Table of minimum direct gaps for crystals of space group P2/m that contain oxygen

This page collects calculated minimum direct gaps for 16 crystals of space group P2/m that contain oxygen. The calculations were carried out in VASP 6.6.1 at the r2SCAN level. Prior to these calculations, the structures were relaxed with PBE. No calculation is needed for the mean atomic mass, which is given by the formula.

| crystal | minimum direct gap (eV) | mean atomic mass (u) |
|---|---|---|
| BaSrBi4O12 | 1.6 | 69.60 |
| Cd4SiSnO8 | 1.1 | 51.74 |
| HfSi2GeO8 | 2.5 | 36.27 |
| ScInO3 | 2.0 | 41.55 |
| Mg7ZnO8 | 4.4 | 22.72 |
| GeSn3O8 | 1.2 | 46.40 |
| HfTi2GeO8 | 2.1 | 39.57 |
| NaLiIr2O4 | 1.8 | 59.80 |
| SiSn3O8 | 1.7 | 42.68 |
| TaNbO5 | 3.0 | 50.55 |
| ZrSi2GeO8 | 2.0 | 29.00 |
| HfGeSn2O8 | 1.9 | 51.38 |
| Zr2HfGeO8 | 2.7 | 46.80 |
| Si2GeSnO8 | 2.8 | 31.29 |
| ZrTi3O8 | 2.3 | 30.23 |
| Mg5ZnO6 | 4.3 | 23.57 |

- Crystals with a larger minimum direct gap tend to have a lower mean atomic mass.
- TaNbO5 and ZrSi2GeO8 go against this. Although the minimum direct gap of TaNbO5 (3.0 eV) is larger than that of ZrSi2GeO8 (2.0 eV), a higher mean atomic mass is obtained for TaNbO5: 50.55 u against 29.00 u.
- Among the listed crystals, the minimum direct gap is largest for Mg7ZnO8, at 4.4 eV, and smallest for Cd4SiSnO8, at 1.1 eV.

Whether every one of these crystals can actually be made is not shown by such calculations, and some are known only on paper.